Calculated values of layer spacing, mean nearest-neighbour distance, band gap and ionisation energy are given below for 7 sheets that contain hafnium. All were obtained with optB88-vdW using CP2K.

```json
[
  {"crystal": "HfSe2", "form": "2 layers", "layer spacing (Å)": 6.252, "mean nearest-neighbour distance (Å)": 2.6814, "band gap (eV)": 0.7, "ionisation energy (eV)": 5.846},
  {"crystal": "HfSeS", "form": "2 layers", "layer spacing (Å)": 6.051, "mean nearest-neighbour distance (Å)": 2.5875, "band gap (eV)": 0.7, "ionisation energy (eV)": 6.099},
  {"crystal": "Hf3Se5S", "form": "2 layers", "layer spacing (Å)": 6.212, "mean nearest-neighbour distance (Å)": 2.6251, "band gap (eV)": 0.7, "ionisation energy (eV)": 5.991},
  {"crystal": "Hf2SnS6", "form": "2 layers", "layer spacing (Å)": 5.912, "mean nearest-neighbour distance (Å)": 2.5362, "band gap (eV)": 1.0, "ionisation energy (eV)": 6.947},
  {"crystal": "ZrHfS4", "form": "3 layers", "layer spacing (Å)": 5.829, "mean nearest-neighbour distance (Å)": 2.5546, "band gap (eV)": 1.1, "ionisation energy (eV)": 6.788},
  {"crystal": "ZrHf2S6", "form": "2 layers", "layer spacing (Å)": 5.834, "mean nearest-neighbour distance (Å)": 2.5518, "band gap (eV)": 1.2, "ionisation energy (eV)": 6.776},
  {"crystal": "HfS2", "form": "4 layers", "layer spacing (Å)": 5.884, "mean nearest-neighbour distance (Å)": 2.5489, "band gap (eV)": 1.3, "ionisation energy (eV)": 6.711}
]
```

Averaged over the 3 crystals that contain selenium, the band gap is 0.7 eV. For the other crystals the average is 1.1 eV. Crystals with a larger band gap tend to have a smaller layer spacing. An exception is formed by HfS2 and ZrHfS4: the band gap of HfS2 (1.3 eV) is larger than that of ZrHfS4 (1.1 eV), yet its layer spacing (5.884 Å) is larger than that of ZrHfS4 (5.829 Å).